We calculated the band gaps of 9 crystals of space group P-43m that contain selenium with G0W0@PBE in VASP 6.6.1. The results are collected in the table below. The structures used here are not relaxed with the same method. They were relaxed earlier with PBEsol. The mean atomic mass follows from the chemical formula alone, so it is not a calculated result.

```
crystal    band gap (eV)  mean atomic mass (u)
Na3CaYSe4          3.939                    57
Mg3PbSe4           2.381                    74
Mg3HgSe4           2.358                    74
Be4Te3Se           2.711                    62
Be4Se3S            3.710                    38
Be4TeSe3           2.947                    50
VCu3Se4            1.816                    70
Be4SeS3            3.883                    26
NbCu3Se4           2.173                    75
```

Of all crystals in the table, Na3CaYSe4 has the largest band gap and VCu3Se4 the smallest. In general, the mean atomic mass is lower where the band gap is larger, although there are exceptions. Na3CaYSe4 and Be4Se3S do not follow this tendency. Na3CaYSe4 has the larger band gap (3.939 eV against 3.710 eV), but its mean atomic mass is higher (57 u against 38 u). For Na3CaYSe4 and Be4SeS3, the band gap is 3.939 eV and 3.883 eV, respectively, which is nearly the same. The mean atomic mass is 57 u and 26 u, which is clearly different. The 4 crystals that contain beryllium have a mean band gap of 3.313 eV. The mean for the other crystals is 2.533 eV.